Calculations with PBEsol, run in the unnamed plane-wave code, supply the refractive index, mean nearest-neighbour distance and density of the 12 crystals that contain gallium in the table.

| crystal | structure | long-wavelength refractive index | mean nearest-neighbour distance (Å) | density (g/cm³) |
|---|---|---|---|---|
| Sc2GaIn2N5 | R-3m | 3.06 | 2.24 | 6.7 |
| MgZnGaAgS4 | I-4 | 2.46 | 2.34 | 3.9 |
| Zn2GaAgS4 | I-42m | 2.61 | 2.32 | 4.5 |
| Ga2CdO4 | spinel | 2.15 | 2.03 | 6.6 |
| LuYGa2O6 | Imm2 | 2.15 | 2.01 | 7.6 |
| Al2Ga2AsP3 | Cm | 3.14 | 2.37 | 3.6 |
| GaIn3O6 | R3 | 2.24 | 2.05 | 7.1 |
| Al3GaAsP3 | Cm | 3.03 | 2.37 | 3.2 |
| Cs2LiGaF6 | P-3m1 | 1.51 | 2.16 | 4.5 |
| Sc3Ga2InN6 | C2/m | 3.01 | 2.17 | 6.1 |
| Sc2GaN3 | P-3m1 | 3.12 | 2.18 | 5.3 |
| TaNbGa2O8 | P2 | 2.30 | 1.92 | 7.1 |

As a rule, the crystals with the higher density show the smaller mean nearest-neighbour distance. One exception involves Sc2GaIn2N5 and Cs2LiGaF6. Although Sc2GaIn2N5 has the higher density, with 6.7 g/cm³ against 4.5 g/cm³, its mean nearest-neighbour distance of 2.24 Å is larger than that of Cs2LiGaF6, 2.16 Å.